Crystals of four elements: elastic constant C12, elastic constant C13, mean nearest-neighbour distance and Young's modulus

The values in this table are elastic constant C12, elastic constant C13, mean nearest-neighbour distance and Young's modulus for 11 crystals of four elements, calculated in LAMMPS at the EAM level.

```
crystal      structure  C12 (GPa)  C13 (GPa)  mean nearest-neighbour distance (Å)  Young's modulus (GPa)
AlFeCo3Pd3       P-4m2     144.42      139.2                                2.653                 135.92
CoNiPdPt          P4mm     128.39      174.3                                2.603                 164.02
Zr3Al3NiCu2      P-62m     100.68      107.4                                2.596                  86.30
CoNiCu3Pt         P3m1     117.15       89.2                                2.523                 139.98
Ti2TaCo8Mo        P3m1     127.47      118.2                                2.510                 161.95
FeCo3Ni3Pt       P-4m2     152.64      163.0                                2.497                 162.86
Al2NiCuPt         P3m1     101.14       77.1                                2.484                  95.89
Fe2Co2NiPd      P4/mmm     156.71      158.5                                2.465                 137.73
Fe5Co6CuPt2       P4mm     189.35      180.6                                2.447                 189.38
Fe5Co6NiPt2       P4mm     193.75      184.4                                2.443                 191.88
Fe4CoNiPt2         R3m     171.07      140.7                                2.441                 201.14
```

In most cases, a crystal whose mean nearest-neighbour distance is larger has an elastic constant C12 that is lower. The trend does not hold everywhere. AlFeCo3Pd3 has a larger mean nearest-neighbour distance than Al2NiCuPt (2.653 Å vs. 2.484 Å), and still its elastic constant C12 (144.42 GPa) is higher than that of Al2NiCuPt (101.14 GPa). Looking at the mean nearest-neighbour distance, the range runs from 2.441 Å for Fe4CoNiPt2 up to 2.653 Å for AlFeCo3Pd3.